Each row is one of 7 crystals that contain zirconium, with its calculated shear modulus, volume per atom and formation energy. The method was r2SCAN, and the program was VASP.

```
crystal  structure  shear modulus (GPa)  volume per atom (Å³)  formation energy (eV/atom)
ZrSiO4    I4_1/amd               107.33                 10.96                     -3.4703
ZrGeO4        Cmmm               112.99                 11.17                     -2.7071
ZrVF6        Fm-3m                34.72                 16.90                     -3.6867
ZrSi          Pnma                99.16                 17.66                     -0.9839
Zr2N2O      I4/mmm                40.84                 17.82                     -2.4115
ZrSiS4    I4_1/amd                43.78                 21.24                     -1.1947
ZrSiSe4   I4_1/amd                34.39                 24.99                     -0.8933
```

- At the top for shear modulus stands ZrGeO4, with 112.99 GPa. At the bottom stands ZrSiSe4, with 34.39 GPa.
- Volume per atom and shear modulus run in opposite directions, as a rule. A larger volume per atom mostly comes with a lower shear modulus.
- Exceptions exist. Take ZrSiS4: its volume per atom, 21.24 Å³, is larger than that of ZrVF6, 16.90 Å³. Yet its shear modulus, 43.78 GPa, is higher than that of ZrVF6, 34.72 GPa.
- Compare ZrSi (volume per atom 17.66 Å³, shear modulus 99.16 GPa) with Zr2N2O (volume per atom 17.82 Å³, shear modulus 40.84 GPa). The volume per atom is nearly equal, the shear modulus is not.